### Crystals of space group P-3m1 that contain platinum compared by basal-plane Drude plasma energy and formation energy

Here are 9 crystals of space group P-3m1 that contain platinum with their basal-plane Drude plasma energy and formation energy. Every value comes from an r2SCAN calculation in the unnamed plane-wave code.

| crystal | basal-plane Drude plasma energy (eV) | formation energy (eV/atom) |
|---|---|---|
| Pt3Si2 | 7.8 | -0.5375 |
| PdPtSn2 | 8.0 | -0.5607 |
| Al3Pt2 | 6.1 | -1.0878 |
| Pt2Si3 | 7.6 | -0.3109 |
| AlCu2Pt | 7.4 | -0.1694 |
| In3Pt2 | 5.9 | -0.5998 |
| Ga3Pt2 | 6.0 | -0.6420 |
| PdPtTe4 | 4.5 | -0.3799 |
| Cu3Pt2 | 3.0 | 0.0856 |

The highest formation energy belongs to Cu3Pt2, at 0.0856 eV/atom, and the lowest formation energy to Al3Pt2, at -1.0878 eV/atom. Plot formation energy against basal-plane Drude plasma energy for this set and you get a scatter without an obvious trend.